# Calculated volume per atom and density of crystals of four elements

The table lists the volume per atom and density of 12 crystals of four elements, as calculated with SevenNet-0 in SevenNet. No calculation is involved in the mean atomic mass, which is fixed by the formula.

| crystal | volume per atom (Å³) | mean atomic mass (u) | density (g/cm³) |
|---|---|---|---|
| Y3Sc2BN6 (Cm) | 13.0 | 37.62 | 4.812 |
| TiTaVC3 (I4mm) | 10.2 | 52.63 | 8.573 |
| Sr2TiBiO6 (Fm-3m) | 14.4 | 52.81 | 6.081 |
| BaSrRhO4 (I4mm) | 15.1 | 55.98 | 6.176 |
| ZrHf2MoO8 (Amm2) | 11.2 | 56.01 | 8.290 |
| Ba2NaOsO6 (Fm-3m) | 14.8 | 58.39 | 6.534 |
| Ti3Co2PdGe3 (Amm2) | 14.4 | 65.09 | 7.488 |
| Ga2In3AsP4 (R3m) | 24.7 | 68.27 | 4.585 |
| ZrHfCN (P2_1/m) | 12.5 | 73.93 | 9.855 |
| Al2InBSb4 (R3m) | 28.2 | 83.33 | 4.902 |
| ZrHf3C2N2 (I4/mmm) | 12.3 | 84.84 | 11.487 |
| Zn2Cd3Te4Se (I-4m2) | 32.2 | 105.74 | 5.448 |

The volume per atom is largest for Zn2Cd3Te4Se and smallest for TiTaVC3, with values of 32.2 Å³ and 10.2 Å³ respectively. In general, the volume per atom is smaller where the density is higher. An exception is seen for BaSrRhO4 and Y3Sc2BN6: BaSrRhO4 has the higher density of the two (6.176 g/cm³ against 4.812 g/cm³), yet its volume per atom is larger (15.1 Å³ against 13.0 Å³). BaSrRhO4 is denser than Y3Sc2BN6 although its volume per atom is larger. This is explained by its heavier atoms: the mean atomic mass is 55.98 u for BaSrRhO4 against 37.62 u for Y3Sc2BN6. Since density is mean atomic mass divided by volume per atom, the heavier atoms outweigh the larger volume. For Y3Sc2BN6 and Al2InBSb4, the values of density lie close together (4.812 g/cm³, 4.902 g/cm³), whereas those of volume per atom do not (13.0 Å³, 28.2 Å³).